# Volume per atom and Poisson's ratio for a set of crystals that contain zirconium

The table below lists 6 crystals that contain zirconium with their volume per atom and Poisson's ratio, all calculated with HSE06+D3 in VASP 6.6.1.

\begin{tabular}{lrrr}
\hline
crystal & structure & volume per atom (Å³) & Poisson's ratio \\
\hline
ZrMo2O8 & P-3m1 & 16.413 & 0.263 \\
ZrS2 & CdI2 type & 23.186 & 0.223 \\
Zr2SeS3 & P-3m1 & 23.950 & 0.220 \\
ZrSeS & P2/m & 24.641 & 0.220 \\
Zr2Se3S & P-3m1 & 25.312 & 0.214 \\
ZrSe2 & CdI2 type & 25.889 & 0.211 \\
\hline
\end{tabular}

On the whole, the Poisson's ratio goes down as the volume per atom goes up: where the volume per atom is larger, the Poisson's ratio is mostly lower. Of all the crystals listed, ZrMo2O8 has the highest Poisson's ratio at 0.263, while ZrSe2 has the lowest at 0.211.